Here are the calculated Debye temperature and bulk modulus of 19 crystals that contain titanium. Method: PET-OMat-S, run in UPET.

```
crystal             elastic Debye temperature (K)  bulk modulus (GPa)
Ti3Au (Cu3Au type)                            245              130.49
TiTaSi2 (R-3m)                                294              127.11
TiRh2W (P4/mmm)                               352              228.26
HfTi2Ni2Si3 (Pm)                              368              125.01
HfTiMo2Si4 (C2/m)                             415              158.24
TiAlCoRh (P4mm)                               428              171.33
TiNbGe4 (F222)                                440              124.57
HfTiMoN3 (P3m1)                               456              250.31
TiTaO4 (Pnc2)                                 484              202.10
TiVC (P3m1)                                   500              173.86
Hf2TiNbO8 (Cmm2)                              531              208.90
Ti3N (P6_322)                                 547              153.10
HfTiVN3 (P-3m1)                               603              247.11
TiNbPC (R3m)                                  618              191.59
HfTi2V2N5 (R-3m)                              668              246.64
Ti3Ta2NbC6 (C2/m)                             681              271.64
Ti2NbN3 (I4/mmm)                              708              272.94
TiNbN2 (P-6m2)                                796              281.00
TiVN2 (P-3m1)                                 821              274.95
```

In most cases, the crystal with the higher Debye temperature also has the higher bulk modulus. Not all crystals follow this. Ti3N has a higher Debye temperature than TiRh2W, 547 K against 352 K. Its bulk modulus, 153.10 GPa, is still lower than the 228.26 GPa of TiRh2W. Of the crystals, 3 contain silicon. Their mean bulk modulus is 136.79 GPa, against 214.30 GPa for the others. In bulk modulus, TiNbGe4 sits at the bottom with 124.57 GPa. TiNbN2 sits at the top with 281.00 GPa.